The minimum optical phonon frequency, elastic constant C12, elastic constant C44 and elastic constant C11 given here for 7 crystals that contain platinum were obtained by calculation, using MACE-MPA-0+D3(BJ) as implemented in MACE 0.3.16.

```
crystal             min. optical phonon at Γ (cm⁻¹)  C12 (GPa)  C44 (GPa)  C11 (GPa)
Hf3PtSe5S3 (P3m1)                              13.1      31.82          8        128
ZrPtS4 (P-3m1)                                 28.1      46.07         10        157
TiPtS4 (P3m1)                                  30.1      54.80         11        163
Ti2Pt2SiGe (R3m)                               83.1     147.29         56        267
InAgPt3O8 (R3m)                                85.3     122.15         17        213
Hf2AlPt2Sb (I-42d)                             89.1     131.13         67        232
AlAgPt3O8 (R3m)                                94.8     129.86          5        237
```

Looking at the minimum optical phonon frequency and the elastic constant C11 side by side, the two tend to rise together. Not every pair follows the trend. Hf2AlPt2Sb, whose minimum optical phonon frequency is higher than that of Ti2Pt2SiGe (89.1 cm⁻¹ versus 83.1 cm⁻¹), has an elastic constant C11 of 232 GPa, which is lower than the 267 GPa found for Ti2Pt2SiGe.